The density of states near the Fermi level, work function and mean nearest-neighbour distance of films that contain copper

Here I collect 8 films that contain copper together with their density of states near the Fermi level, work function and mean nearest-neighbour distance. All values come from my own r2SCAN calculations in the unnamed plane-wave code.

```
crystal,crystal structure,film,DOS within 0.2 eV of the Fermi level (states/eV per atom),work function (eV),mean nearest-neighbour distance (Å)
LaInCu2(110),Heusler,4.8 Å,0.56,2.67,2.6965
Ba2CuO3(100),Immm,9.4 Å,0.24,2.70,2.1382
MgAl2Cu(001),Cmcm,10.6 Å,0.42,4.24,2.5166
TiCu(101),P4/nmm,8.3 Å,0.89,4.36,2.5460
Al5Cu5Ag3Ir2(100),–,"8 Å, Ir at the surface",0.37,4.50,2.5248
NiCu5(100),C2/m,12.2 Å,0.46,4.88,2.4862
Cu3Au(111),Cu3Au type,10.7 Å,0.35,4.90,2.5938
CuPSe(001),Pnma,10.7 Å,0.48,5.21,2.2099
```

Knowing the mean nearest-neighbour distance of a crystal in this table tells us little about its work function. At one end of the range in work function stands CuPSe(001) with 5.21 eV, at the other LaInCu2(110) with 2.67 eV.